## Worked example with crystals that contain cobalt: net spin moments per atom

Below you will find 10 crystals that contain cobalt. Their net spin moments per atom were calculated with PBEsol, and GPAW was the program used. As a preparation step, all crystal structures were relaxed with PBE. The mean atomic mass in the table is not a calculated result. It follows directly from the chemical formula.

```
crystal	structure	mean atomic mass (u)	net moment per atom (μB)
AlCo3	P-3m1	51	1.0
AlGaFe4Co6	I4/mmm	56	1.6
Fe4CoNi2Cu	P4/mmm	58	1.6
Co3Pd3Si2Ge	P-6	69	0.2
Co2PbCO	Fmmm	71	0.0
Al3CoPtRh	P4mm	73	0.1
CoCu2Ag	P4/mmm	73	0.4
Co2Rh	CdI2 type	74	1.3
Fe4Co3Pt	Cmmm	74	2.1
TaCo2	cubic Laves	100	0.1
```

A quick scan shows that the net spin moment per atom ranges from 0.0 μB for Co2PbCO up to 2.1 μB for Fe4Co3Pt. It is worth checking whether mean atomic mass and net spin moment per atom are related. For these crystals, no clear link can be seen. On average, the net spin moment per atom is 1.8 μB for the 3 crystals that contain iron and 0.4 μB for the remaining ones. Compare CoCu2Ag and Fe4Co3Pt: their mean atomic mass is nearly the same (73 u and 74 u), but their net spin moment per atom differs clearly (0.4 μB and 2.1 μB).